For 9 crystals that contain zinc, the band gap, volume per atom and density were calculated with r2SCAN+D3(BJ) using GPAW. The results are collected in the following table. The mean atomic mass is derived from the formula alone and does not come from the calculations.

<table>
<tr><th>crystal</th><th>band gap (eV)</th><th>mean atomic mass (u)</th><th>volume per atom (Å³)</th><th>density (g/cm³)</th></tr>
<tr><td>ZnTe (zinc blende)</td><td>1.94</td><td>96.5</td><td>27.812</td><td>5.76</td></tr>
<tr><td>ZnBr2 (R-3m)</td><td>3.69</td><td>75.1</td><td>25.074</td><td>4.97</td></tr>
<tr><td>Zn2TeSe (P3m1)</td><td>1.08</td><td>84.3</td><td>25.021</td><td>5.60</td></tr>
<tr><td>ZnCl2 (P4_2/nmc)</td><td>4.51</td><td>45.4</td><td>23.458</td><td>3.22</td></tr>
<tr><td>Zn4TeS3 (Amm2)</td><td>1.26</td><td>60.7</td><td>21.162</td><td>4.76</td></tr>
<tr><td>ZnHg (WC type)</td><td>0.00</td><td>133.0</td><td>19.198</td><td>11.50</td></tr>
<tr><td>ZnS (P6_422)</td><td>2.27</td><td>48.7</td><td>17.358</td><td>4.66</td></tr>
<tr><td>ZnSnO2 (I4mm)</td><td>1.74</td><td>54.0</td><td>15.666</td><td>5.73</td></tr>
<tr><td>ZnAg (CsCl type)</td><td>0.00</td><td>86.6</td><td>15.202</td><td>9.46</td></tr>
</table>

The band gap and the density tend to move in opposite directions: where the band gap is larger, the density is mostly lower. The tendency does not hold for ZnTe and Zn2TeSe. Although the band gap of ZnTe is larger (1.94 eV, compared with 1.08 eV), its density of 5.76 g/cm³ is higher than the 5.60 g/cm³ of Zn2TeSe.